**The surface energy, mean nearest-neighbour distance, electron affinity and ionisation energy of films that contain arsenic**

Here we have 9 films that contain arsenic. For each one the table gives the surface energy, mean nearest-neighbour distance, electron affinity and ionisation energy. These are calculated values, from LDA runs in Quantum ESPRESSO.

| crystal | crystal structure | film | surface energy (J/m²) | mean nearest-neighbour distance (Å) | electron affinity (eV) | ionisation energy (eV) |
|---|---|---|---|---|---|---|
| Al3In2As3P2(11-20) | R3m | 4.0 Å | 0.677 | 2.38 | 4.0 | 5.7 |
| AlInSbAs(11-20) | P3m1 | 8.5 Å | 0.454 | 2.53 | 4.2 | 5.1 |
| Al4InSbAs4(010) | Imm2 | 8.2 Å | 0.773 | 2.47 | 4.4 | 5.2 |
| SbAs(11-20) | R3m | 6.1 Å | 0.634 | 2.58 | 4.7 | 4.9 |
| GaIn2As3(100) | I-4m2 | 6.2 Å | 0.712 | 2.53 | 4.9 | 5.0 |
| TaAs(100) | I4_1md | 3.4 Å | 2.046 | 2.50 | 5.1 | 5.2 |
| LiAsO3(11-20) | R-3 | 7.2 Å | 1.293 | 1.81 | 5.1 | 7.9 |
| GaAl3As4(11-20) | R3m | 6.0 Å | 0.922 | 2.43 | 5.2 | 5.4 |
| Al2Ga3As2P3(11-20) | R3m | 5.8 Å | 0.991 | 2.35 | 5.3 | 5.5 |

The electron affinity and the surface energy tend to rise together in this table. A crystal with a larger electron affinity will most often have a higher surface energy. A few may break the pattern. The trend does not hold for every pair. Compare Al2Ga3As2P3(11-20) with TaAs(100). The electron affinity of Al2Ga3As2P3(11-20) is 5.3 eV, that of TaAs(100) is 5.1 eV. But the surface energy of Al2Ga3As2P3(11-20) is lower, at 0.991 J/m² against 2.046 J/m².